Table of band gaps for crystals of space group P3m1 that contain sulfur

For 6 crystals of space group P3m1 that contain sulfur, the table gives the band gaps. The values come from calculations with PW91, carried out in PySCF 2.15.1. The crystal structures had been relaxed beforehand with a different method, PBEsol. No calculation enters the mean atomic mass. It is derived from the formula of each crystal.

```
crystal  mean atomic mass (u)  band gap (eV)
CdSiCS                   46.1           0.68
Zn3CdS4                  54.6           1.61
Zn2SeS                   60.4           1.45
CdZnS2                   60.5           1.41
CdHgS2                   94.3           0.26
Hg2SeS                  128.1           0.00
```

- The band gap is largest for Zn3CdS4 (1.61 eV). It is smallest for Hg2SeS (0.00 eV).
- The band gap and the mean atomic mass broadly run in opposite directions.
- Zn2SeS and CdSiCS form an exception. The band gap of Zn2SeS (1.45 eV) is larger than that of CdSiCS (0.68 eV). Even so, the mean atomic mass of Zn2SeS (60.4 u) is higher than that of CdSiCS (46.1 u).